## Density of states near the Fermi level, degree of spin polarisation near the Fermi level and net spin moment per atom for a set of crystals of space group P-3m1

For this exercise I calculated the density of states near the Fermi level, degree of spin polarisation near the Fermi level and net spin moment per atom of 8 crystals of space group P-3m1 with PBEsol, running GPAW, and collected the results in the table below. The crystal structures come from an earlier relaxation with rev-vdW-DF2. Unlike the other columns, the mean atomic mass needs no calculation beyond the formula.

\begin{tabular}{lrrrr}
\hline
crystal & DOS within 0.2 eV of the Fermi level (states/eV per atom) & degree of spin polarisation (\%) & mean atomic mass (u) & net moment per atom (μB) \\
\hline
HfVSe2S2 & 0.318 & 47 & 75.2 & 0.163 \\
VSn2Se6 & 0.388 & 68 & 84.7 & 0.129 \\
Hf2VSe6 & 0.304 & 63 & 98.0 & 0.122 \\
Zr2VSe6 & 0.356 & 57 & 78.6 & 0.122 \\
FeCl2 & 0.761 & 100 & 42.2 & 1.333 \\
FeI2 & 1.458 & 100 & 103.2 & 1.333 \\
VPt2Se6 & 0.404 & 68 & 101.7 & 0.144 \\
VSnSe2S2 & 0.282 & 71 & 65.3 & 0.170 \\
\hline
\end{tabular}

A higher degree of spin polarisation near the Fermi level tends to come with a larger net spin moment per atom here, although the pattern is not strict. Compare VSn2Se6 with HfVSe2S2: with degree of spin polarisation near the Fermi level values of 68 % and 47 %, the degree of spin polarisation near the Fermi level of VSn2Se6 is higher. Its net spin moment per atom, however, is smaller, at 0.129 μB against 0.163 μB.